### Calculated outward shift of the neighbours and maximum gap near the Fermi level of point defects in crystals that contain bismuth

Listed below are 7 point defects in crystals that contain bismuth together with their outward shift of the neighbours and maximum gap near the Fermi level. Each value is the result of a PBE calculation performed in VASP.

\begin{tabular}{lrrrr}
\hline
crystal & crystal structure & defect & mean outward shift of neighbours (Å) & max. gap near the Fermi level (eV) \\
\hline
Bi2TeSe2 & – & Te vacancy, sheet, cell of 34 atoms & -0.098 & 0.5 \\
TiMoBi2O8 & C2 & Bi vacancy (site 2 of 2), cell of 23 atoms & 0.265 & 2.2 \\
Sc2FeBiO6 & R3 & Fe vacancy, cell of 39 atoms & 0.332 & 0.2 \\
Bi2Sb2Te5Se & – & Se-on-Te antisite (next to 1 Bi and 2 Sb), sheet, cell of 20 atoms & -0.027 & 0.6 \\
LaBiI6 & – & La-on-Bi antisite, sheet, cell of 32 atoms & 0.064 & 3.1 \\
NaBiTeSe & R3m & Bi-on-Te antisite, cell of 28 atoms & 0.038 & 0.9 \\
NaBiS2 & R-3m & S-on-Bi antisite, cell of 28 atoms & -0.003 & 0.8 \\
\hline
\end{tabular}

The outward shift of the neighbours and the maximum gap near the Fermi level do not appear to be related in any systematic way here. At the two ends of the range in outward shift of the neighbours are the Te vacancy in Bi2TeSe2, with −0.098 Å, and the Fe vacancy in Sc2FeBiO6, with 0.332 Å. Averaged over the 3 crystals that contain selenium, the outward shift of the neighbours is −0.029 Å. For the others, the average is 0.165 Å.